Using PBEsol as implemented in VASP, the density and formation energy were computed for 11 crystals of space group Aem2. The table summarizes these values. Unlike the other columns, the mean atomic mass is not calculated but is fixed by the chemical formula.

\begin{tabular}{lrrr}
\hline
crystal & mean atomic mass (u) & density (g/cm³) & formation energy (eV/atom) \\
\hline
Cu2HgGeTe4 & 113.8 & 6.7 & -0.036 \\
CdAg2SnTe2Se2 & 107.5 & 5.9 & -0.162 \\
GaAuTeS & 106.6 & 7.1 & -0.211 \\
GaInHgSe4 & 100.1 & 6.3 & -0.443 \\
GaAgTeS & 84.3 & 5.5 & -0.306 \\
Ag2GePbS4 & 78.0 & 5.5 & -0.193 \\
GaCuTeS & 73.2 & 5.4 & -0.336 \\
ZnAg2SnS4 & 66.0 & 4.9 & -0.383 \\
MgAg2GeS4 & 55.1 & 4.2 & -0.535 \\
LaMgScO4 & 38.9 & 5.2 & -3.189 \\
ScAl2InN4 & 33.7 & 4.5 & -1.146 \\
\hline
\end{tabular}

The mean atomic mass and the density tend to rise together: most crystals with a higher mean atomic mass also have a higher density. A case that does not fit is that of Cu2HgGeTe4 and GaAuTeS. The mean atomic mass is 113.8 u for Cu2HgGeTe4 and 106.6 u for GaAuTeS, and the density is 6.7 g/cm³ and 7.1 g/cm³, so the crystal with the higher mean atomic mass here has the lower density.

Cu2HgGeTe4 has heavier atoms than GaAuTeS, yet it is less dense. The reason is the volume per atom, which is 28.3 Å³ for Cu2HgGeTe4 against 25.0 Å³ for GaAuTeS. Little separates CdAg2SnTe2Se2 and GaAuTeS in mean atomic mass (107.5 u and 106.6 u), but their density clearly differs, at 5.9 g/cm³ and 7.1 g/cm³ respectively.